Each row below is one of 15 films that contain tellurium, with its electron affinity and band gap as calculated by SIESTA using PBE. Before these calculations, the crystal structures had been relaxed with PBEsol.

\begin{tabular}{lrrrr}
\hline
crystal & crystal structure & film & electron affinity (eV) & band gap (eV) \\
\hline
BaHfTe3(100) & Pnma & 12.0 Å & 4.36 & 0.586 \\
MnZnTe2(11-20) & R3m & 6.5 Å & 4.36 & 0.158 \\
NbBiTe4(100) & Pmn2\_1 & 7.6 Å & 4.33 & 0.342 \\
GeTe(11-20) & R3m & 6.2 Å & 4.21 & 0.491 \\
Ge4Te2SeS(010) & Cm & 8.0 Å & 3.97 & 0.662 \\
HgPb3Te3Se(010) & Amm2 & 18.2 Å & 3.89 & 0.595 \\
Pb5Te4Se(11-20) & R-3m & 9.0 Å & 3.69 & 0.934 \\
Cd2Pb3Te4Se(11-20) & R-3m & 4.4 Å & 3.63 & 1.193 \\
MgZnHgTe3(100) & Imm2 & 11.2 Å & 3.63 & 1.501 \\
MgHgTeSe(11-20) & R3m & 4.4 Å & 3.40 & 2.186 \\
Zn5TeSe3S(010) & Imm2 & 6.0 Å & 3.33 & 1.779 \\
MgZnTe2(11-20) & R3m & 6.6 Å & 3.22 & 2.115 \\
MgTe(10-10) & wurtzite & 7.9 Å & 3.19 & 2.685 \\
Zn2HgTe2Se(11-20) & P3m1 & 4.3 Å & 2.98 & 2.333 \\
Pb2TeSe(010) & Pmc2\_1 & 7.5 Å & 2.65 & 1.088 \\
\hline
\end{tabular}

On the whole, band gap and electron affinity move in opposite directions here: a larger band gap usually comes with a smaller electron affinity. One exception is MgHgTeSe(11-20). Its band gap is larger than that of Pb2TeSe(010) (2.186 eV against 1.088 eV), yet its electron affinity is larger (3.40 eV against 2.65 eV).